Here are 15 crystals that contain fluorine. The columns show volume per atom and band gap. These are calculated values. The method is LDA, and the program is SIESTA. With LDA, calculated band gaps tend to fall below measured values.

| crystal | volume per atom (Å³) | band gap (eV) |
|---|---|---|
| NbSb2O7F (Cmmm) | 12.25 | 0.0 |
| InH2F (P4/mmm) | 14.95 | 0.0 |
| KAgF3 (P4/mmm) | 15.25 | 0.0 |
| SbHF2 (P4/mmm) | 19.31 | 0.0 |
| Na2LiF4 (spinel) | 12.04 | 0.0 |
| Pb2AsF (Pmmn) | 23.99 | 0.0 |
| Mg2SnPF3 (P4/mmm) | 17.08 | 0.0 |
| BaZnAsF (P4/nmm) | 20.04 | 0.3 |
| NiF2 (rutile) | 10.36 | 0.7 |
| RbNaPb2F6 (P4/mmm) | 19.56 | 2.3 |
| CsPbF3 (cubic perovskite) | 21.23 | 2.4 |
| Ca2GeSnF8 (P4mm) | 13.07 | 3.5 |
| AlTlF4 (P4/mmm) | 13.26 | 4.0 |
| BaF2 (fluorite) | 18.60 | 6.7 |
| SrF2 (fluorite) | 15.32 | 6.9 |

In this set, the volume per atom does not follow the band gap in any clear way.